For 17 crystals that contain silver, the density of states near the Fermi level and Fermi velocity come from calculations with PBEsol in Quantum ESPRESSO. The table collects them. The calculations do not give the mean atomic mass. It is derived from the formula of each crystal.

```
crystal      structure  DOS within 0.2 eV of the Fermi level (states/eV per atom)  mean Fermi velocity (×10⁵ m/s)  mean atomic mass (u)
MgInAg2        Heusler                                                      0.205                           14.12                    89
AlAgGe    half-Heusler                                                      0.236                            8.39                    69
MnAgSi    half-Heusler                                                      0.237                            8.81                    64
Mg2Ag           I4/mmm                                                      0.264                           11.75                    52
LiAlAg2        Heusler                                                      0.268                           12.23                    62
CuAg            P4/nmm                                                      0.280                           10.93                    86
Ag3Sb             Pmm2                                                      0.282                            9.55                   111
MgGaAgPt         F-43m                                                      0.312                           10.38                    99
Li2AlAg          F-43m                                                      0.319                           10.02                    37
AgBi            P4/mmm                                                      0.385                           11.62                   158
LaInAg2        Heusler                                                      0.392                            6.20                   117
AgAs         NiAs type                                                      0.432                            7.23                    91
TiGa2Ag         P4/mmm                                                      0.439                            4.87                    74
TaAgW2            Cmm2                                                      0.584                            4.92                   164
AgMo              Pmma                                                      0.823                            3.86                   102
VAgTe2            R-3m                                                      0.883                            1.70                   104
InAgRe2         P4/mmm                                                      1.084                            4.11                   149
```

The highest density of states near the Fermi level belongs to InAgRe2, at 1.084 states/eV per atom. The lowest belongs to MgInAg2, at 0.205 states/eV per atom. Crystals with a higher density of states near the Fermi level mostly have a lower Fermi velocity. AgBi and AlAgGe break the tendency. With 0.385 states/eV per atom, AgBi has a higher density of states near the Fermi level than AlAgGe, which has 0.236 states/eV per atom. Yet the Fermi velocity of AgBi, 11.62 ×10⁵ m/s, is higher than that of AlAgGe, 8.39 ×10⁵ m/s. The density of states near the Fermi level of AgBi is 0.385 states/eV per atom, close to the 0.392 states/eV per atom of LaInAg2. The Fermi velocity, however, is 11.62 ×10⁵ m/s for AgBi and 6.20 ×10⁵ m/s for LaInAg2.